For 9 point defects in crystals that contain selenium, the outward shift of the neighbours, defect formation energy and maximum shift of a host atom were calculated with the unnamed plane-wave code at the PBE+D3(BJ) level and are given in the table.

```
crystal,crystal structure,defect,mean outward shift of neighbours (Å),defect formation energy (eV),max. shift of a host atom (Å)
ZrHf2Te3Se3,P3m1,"Zr vacancy, cell of 35 atoms",0.061,4.94,0.377
WSe2,P6_3/mmc,"Se-on-W antisite, −1.2% biaxial strain in the (0001) plane, cell of 24 atoms",0.082,5.93,0.154
Se,P3_121,"Se vacancy, cell of 26 atoms",-0.117,1.30,0.151
Zr3TiSe7S,P3m1,"Zr vacancy (site 2 of 3), cell of 35 atoms",-0.095,7.33,0.134
Ga2TeSe,P6_3mc,"Te-on-Se antisite, cell of 72 atoms",0.092,0.42,0.097
Ga3InTe2Se2,P3m1,"Ga-on-Te antisite (next to 3 Ga), cell of 32 atoms",0.014,2.02,0.078
Bi3Sb3Te5Se4,Cm,"Te-on-Se antisite (next to 1 Bi and 2 Sb), cell of 30 atoms",0.040,0.20,0.064
Nb2SeS3,P3m1,"S-on-Se antisite (site 1 of 2), cell of 36 atoms",-0.036,-0.50,0.039
NbWSeS3,P3m1,"Se-on-S antisite (site 1 of 3), cell of 24 atoms",0.027,0.51,0.027
```

The Zr vacancy in ZrHf2Te3Se3 has the largest maximum shift of a host atom (0.377 Å) and the Se-on-S antisite in NbWSeS3 the smallest (0.027 Å). A larger maximum shift of a host atom usually goes together with a higher defect formation energy in this table.

One exception is the Zr vacancy in ZrHf2Te3Se3. Its maximum shift of a host atom is larger than that of the Zr vacancy in Zr3TiSe7S (0.377 Å against 0.134 Å), but its defect formation energy, 4.94 eV, is lower than that of the Zr vacancy in Zr3TiSe7S, 7.33 eV. The Te-on-Se antisite in Bi3Sb3Te5Se4 and the Se-on-S antisite in NbWSeS3 form another exception. Although the Te-on-Se antisite in Bi3Sb3Te5Se4 has a larger maximum shift of a host atom than the Se-on-S antisite in NbWSeS3 (0.064 Å and 0.027 Å), the defect formation energy of the Te-on-Se antisite in Bi3Sb3Te5Se4 (0.20 eV) is lower than that of the Se-on-S antisite in NbWSeS3 (0.51 eV). For the Se-on-W antisite in WSe2 and the Se vacancy in Se, the maximum shift of a host atom is nearly the same (0.154 Å, 0.151 Å), whereas the defect formation energy is 5.93 eV for the Se-on-W antisite in WSe2 and 1.30 eV for the Se vacancy in Se.

All defects are taken as neutral. Their energies refer to atoms exchanged with the pure elements.